### Distance to the site's neighbours and change in volume per atom for a set of point defects in crystals that contain copper

For 19 point defects in crystals that contain copper, we calculated the distance to the site's neighbours and change in volume per atom with EAM as implemented in LAMMPS.

```
crystal    crystal structure                      defect  mean distance to neighbours (Å)  change in volume (%)
Cu4Pd                   C2/m  Ni-doped, cell of 30 atoms                             2.56                  -1.1
ZrCu4Ag                F-43m   W-doped, cell of 24 atoms                             2.87                  -0.8
CuAu                  P4/mmm  Co-doped, cell of 32 atoms                             2.72                  -0.3
CuAu4                   R-3m  Ag-doped, cell of 35 atoms                             2.88                  -0.1
CoCu               NiAs type  Fe-doped, cell of 36 atoms                             2.52                   0.0
NiCu8Pt3                Pmmm                    6.25% Co                             2.54                   0.1
CoCuPt2                 Pmmm                    12.5% Pd                             2.64                   0.2
Cu5Pt                  P-3m1                      20% Fe                             2.57                   0.3
Ta2Cu3Ag                P3m1                       25% W                             2.82                   0.4
CoNiCu2                   Cm                      25% Pt                             2.54                   0.5
CuAu3             Cu3Au type  Pt-doped, cell of 32 atoms                             2.82                   0.5
CuPt                    R-3m  Ag-doped, cell of 32 atoms                             2.66                   0.6
CuAgPt                  P3m1                    11.1% Au                             2.75                   0.9
Al5Cu                   Cmmm  Au-doped, cell of 36 atoms                             2.84                   0.9
Ni7Cu                  Fm-3m  Al-doped, cell of 32 atoms                             2.54                   1.1
Al5Cu2Ag5               P3m1                    6.67% Pb                             3.16                   3.6
NiCu9Pt2              P4/mmm                    11.1% Au                             2.61                   4.0
NiCu                    R-3m                      25% Au                             2.57                   5.4
Cu3Pd             Cu3Au type                    16.7% Au                             2.67                   5.6
```

Of all crystals listed, Al5Cu2Ag5 with 6.67% Pb has the largest distance to the site's neighbours (3.16 Å), while Fe-doped CoCu has the smallest distance to the site's neighbours (2.52 Å). For these crystals, knowing the change in volume per atom says little about the distance to the site's neighbours. Separating the 4 crystals that contain silver from the rest gives mean distance to the site's neighbours values of 2.90 Å and 2.65 Å, respectively.